Electron affinity and mean nearest-neighbour distance of films with (10-10) faces

The table below lists the electron affinity and mean nearest-neighbour distance of 6 films with (10-10) faces, calculated with PBE+D3 in SIESTA.

| crystal | crystal structure | film | electron affinity (eV) | mean nearest-neighbour distance (Å) |
|---|---|---|---|---|
| CuI(10-10) | wurtzite | 3.7 Å | 2.19 | 2.5738 |
| ZnTe(10-10) | wurtzite | 11.3 Å | 3.35 | 2.6323 |
| Zn3Te2Se(10-10) | – | 11 Å, Se at the surface | 3.60 | 2.5363 |
| Zn3Te2S(10-10) | – | 11 Å, S at the surface | 3.72 | 2.4778 |
| ZnO(10-10) | wurtzite | 5.6 Å | 4.50 | 1.9096 |
| InN(10-10) | wurtzite | 12.3 Å | 4.79 | 2.1452 |

In most cases a crystal with a larger mean nearest-neighbour distance than another has a smaller electron affinity. Not every pair follows this. For ZnTe(10-10) and CuI(10-10) the mean nearest-neighbour distance is 2.6323 Å and 2.5738 Å, and the electron affinity is 3.35 eV and 2.19 eV, so ZnTe(10-10) has the larger mean nearest-neighbour distance but the larger electron affinity. The electron affinity ranges from 2.19 eV for CuI(10-10) up to 4.79 eV for InN(10-10).